**Longitudinal speed of sound, elastic constant C13 and Young's modulus for crystals of three elements: calculated values**

The table below gives the longitudinal speed of sound, elastic constant C13 and Young's modulus of 14 crystals of three elements, as calculated with PBEsol in the unnamed code.

```
crystal   structure  longitudinal speed of sound (km/s)  C13 (GPa)  Young's modulus (GPa)
Ta5NbC3        P31m                                 5.7        148                    365
ZnMoN2     P6_3/mmc                                 7.2        137                    301
Sc2InN3      P4/mmm                                 8.0        122                    326
Ru4SiGe3         R3                                 5.8        118                    241
LuGaO3          R-3                                 5.7        117                    178
Th2GaH4      I4/mcm                                 4.4         65                    164
Cd2SeO        P-4m2                                 3.7         64                     39
Al3CoCu        P3m1                                 7.2         63                    216
Ga2InAs3      I-4m2                                 4.5         47                     89
ZnHgSe2      P6_3mc                                 3.4         40                     52
Cd3Te2Se      I-4m2                                 3.3         39                     39
LiAlO2         R-3m                                 9.2         30                    260
Na3CrF6       P-31c                                 4.7         24                     47
ScNbS4          I-4                                 2.5         11                     14
```

Of all crystals listed, Ta5NbC3 has the highest elastic constant C13, at 148 GPa, and ScNbS4 the lowest, at 11 GPa. A tendency can be seen for the elastic constant C13 to be higher where the Young's modulus is higher. An exception is seen with LiAlO2 and Cd2SeO: LiAlO2 has the higher Young's modulus (260 GPa against 39 GPa), yet its elastic constant C13 (30 GPa) is lower than that of Cd2SeO (64 GPa).